Data set of electron affinity, band gap and ionisation energy for films that contain arsenic

Each row of the table is one of 13 films that contain arsenic, and the columns give the electron affinity, band gap and ionisation energy. All values come from calculations with PBE+D4, run in CP2K 2026.2. The calculations use structures that had first been relaxed with PBEsol.

```json
[
  {"crystal": "In3AsP2(100)", "crystal structure": "I-4m2", "film": "6.3 Å", "electron affinity (eV)": 4.64, "band gap (eV)": 0.483, "ionisation energy (eV)": 5.12},
  {"crystal": "In2AsN(11-20)", "crystal structure": "P3m1", "film": "7.7 Å", "electron affinity (eV)": 4.48, "band gap (eV)": 0.405, "ionisation energy (eV)": 4.89},
  {"crystal": "Al5As3P2(100)", "crystal structure": "Imm2", "film": "7.9 Å", "electron affinity (eV)": 4.34, "band gap (eV)": 1.302, "ionisation energy (eV)": 5.64},
  {"crystal": "Al3Ga2SbAs4(11-20)", "crystal structure": "R3m", "film": "8.1 Å", "electron affinity (eV)": 4.15, "band gap (eV)": 0.902, "ionisation energy (eV)": 5.06},
  {"crystal": "GaInAs2(100)", "crystal structure": "–", "film": "12 Å, As at the surface", "electron affinity (eV)": 4.05, "band gap (eV)": 0.933, "ionisation energy (eV)": 4.98},
  {"crystal": "InAs(110)", "crystal structure": "zinc blende", "film": "8.6 Å", "electron affinity (eV)": 4.01, "band gap (eV)": 0.877, "ionisation energy (eV)": 4.89},
  {"crystal": "AlGa4As5(100)", "crystal structure": "I-4", "film": "18.0 Å", "electron affinity (eV)": 4.00, "band gap (eV)": 0.947, "ionisation energy (eV)": 4.94},
  {"crystal": "Al2InAs2P(010)", "crystal structure": "Cm", "film": "8.1 Å", "electron affinity (eV)": 3.99, "band gap (eV)": 1.272, "ionisation energy (eV)": 5.26},
  {"crystal": "GaIn4As5(11-20)", "crystal structure": "R3m", "film": "8.5 Å", "electron affinity (eV)": 3.84, "band gap (eV)": 0.956, "ionisation energy (eV)": 4.80},
  {"crystal": "GaIn2As2N(100)", "crystal structure": "Imm2", "film": "3.8 Å", "electron affinity (eV)": 3.75, "band gap (eV)": 1.552, "ionisation energy (eV)": 5.30},
  {"crystal": "Al2In3As4N(010)", "crystal structure": "R3m", "film": "4.0 Å", "electron affinity (eV)": 3.72, "band gap (eV)": 1.685, "ionisation energy (eV)": 5.41},
  {"crystal": "Ga2InSb2As(11-20)", "crystal structure": "P3m1", "film": "4.3 Å", "electron affinity (eV)": 3.65, "band gap (eV)": 1.151, "ionisation energy (eV)": 4.80},
  {"crystal": "GaAs(11-20)", "crystal structure": "wurtzite", "film": "4.0 Å", "electron affinity (eV)": 3.54, "band gap (eV)": 1.776, "ionisation energy (eV)": 5.32}
]
```

The electron affinity and the band gap tend to run in opposite directions here: a larger electron affinity usually comes with a smaller band gap. Al5As3P2(100) and AlGa4As5(100) go against this tendency. The electron affinity of Al5As3P2(100) (4.34 eV) is larger than that of AlGa4As5(100) (4.00 eV), yet its band gap (1.302 eV) is larger than the band gap of AlGa4As5(100) (0.947 eV). Likewise, GaIn2As2N(100) has a larger electron affinity than Ga2InSb2As(11-20) (3.75 eV and 3.65 eV), yet the band gap of GaIn2As2N(100) (1.552 eV) is larger than the band gap of Ga2InSb2As(11-20) (1.151 eV). The band gap ranges from 0.405 eV for In2AsN(11-20) to 1.776 eV for GaAs(11-20).